### Crystals that contain oxygen: density and mean nearest-neighbour distance

Calculated with MACE-MPA-0 in MACE 0.3.16, the density and mean nearest-neighbour distance of 13 crystals that contain oxygen are summarized in the following table. Mean atomic masses were taken from the formulas and are not results of the calculations. Whether each of these crystals can actually be made is not established by such calculations. Some are known only on paper.

| crystal | mean atomic mass (u) | density (g/cm³) | mean nearest-neighbour distance (Å) |
|---|---|---|---|
| ZrHfO4 (P4/mmm) | 55.62 | 8.3 | 2.2083 |
| BaSr2Ta3O9 (Cmmm) | 66.63 | 8.1 | 2.2014 |
| Pb2BiAsO6 (P4/mmm) | 79.43 | 8.8 | 2.1791 |
| K2TaNbO6 (P-31c) | 44.80 | 4.7 | 2.1511 |
| PbTiO3 (I4/mcm) | 60.61 | 8.0 | 2.1340 |
| KTi2BiO6 (P4/mmm) | 43.98 | 6.0 | 2.1127 |
| BaNiO3 (P6_3mc) | 48.80 | 5.9 | 2.0841 |
| WO3 (P2_1/c) | 57.96 | 6.7 | 1.8744 |
| GdYV2O8 (I-4m2) | 39.67 | 4.7 | 1.8431 |
| Li2ZnGe2O6 (P2) | 29.14 | 3.3 | 1.8146 |
| HgO2 (Pa-3) | 77.53 | 8.7 | 1.7795 |
| BaTiAlBO6 (R3) | 31.90 | 3.9 | 1.7269 |
| ZrHgB2O6 (R-3) | 40.94 | 5.7 | 1.5659 |

Pb2BiAsO6 shows the highest density in the set, 8.8 g/cm³, and Li2ZnGe2O6 the lowest, 3.3 g/cm³. With few exceptions, the density is higher where the mean atomic mass is higher. One departure from this trend involves PbTiO3 and ZrHfO4: although the mean atomic mass of PbTiO3 is higher (60.61 u versus 55.62 u), its density, 8.0 g/cm³, is lower than that of ZrHfO4, 8.3 g/cm³. A larger volume per atom (12.55 Å³ against 11.16 Å³) makes PbTiO3 the less dense of the two, although its atoms are heavier than those of ZrHfO4. This follows from density being the mean atomic mass over the volume per atom.